### Density and mean nearest-neighbour distance computed for crystals of space group Cm

The table below lists the density and mean nearest-neighbour distance of 18 crystals of space group Cm, calculated with CHGNet 0.3.0 in the chgnet package. The mean atomic mass is not a calculated quantity but follows directly from the chemical formula.

| crystal | density (g/cm³) | mean atomic mass (u) | mean nearest-neighbour distance (Å) |
|---|---|---|---|
| Mg3ZnCd2Te6 | 4.601 | 94 | 2.77 |
| Cd5HgTe3Se3 | 5.769 | 115 | 2.74 |
| Zn5Te4Se | 5.355 | 92 | 2.60 |
| AlIn3As2P2 | 4.632 | 73 | 2.50 |
| ZnCd3Se2S2 | 4.933 | 78 | 2.50 |
| AlGa5As6 | 4.801 | 69 | 2.48 |
| GaIn3P4 | 4.551 | 67 | 2.47 |
| AlGa4As4P | 4.591 | 64 | 2.43 |
| Ti3CrCN3 | 5.490 | 31 | 2.08 |
| Ga3InN4 | 6.213 | 48 | 1.99 |
| Ta3BiN4O4 | 8.241 | 73 | 1.97 |
| ScGaO3 | 4.639 | 33 | 1.96 |
| Si6GeC5 | 3.510 | 25 | 1.94 |
| GaAl3N4 | 3.944 | 26 | 1.91 |
| Al5GaN6 | 3.702 | 24 | 1.91 |
| Ta3VN4O4 | 7.396 | 59 | 1.90 |
| ScAl3O6 | 3.490 | 22 | 1.82 |
| SiGeN2O | 3.679 | 29 | 1.72 |

In general, a larger mean nearest-neighbour distance is accompanied by a higher mean atomic mass. One departure from the trend involves AlGa4As4P and Ta3BiN4O4: AlGa4As4P has the larger mean nearest-neighbour distance of the two (2.43 Å versus 1.97 Å) but the lower mean atomic mass (64 u versus 73 u). Although Ta3BiN4O4 and Si6GeC5 have nearly the same mean nearest-neighbour distance (1.97 Å and 1.94 Å), their mean atomic mass differs markedly (73 u and 25 u). The mean nearest-neighbour distance is largest for Mg3ZnCd2Te6 (2.77 Å) and smallest for SiGeN2O (1.72 Å).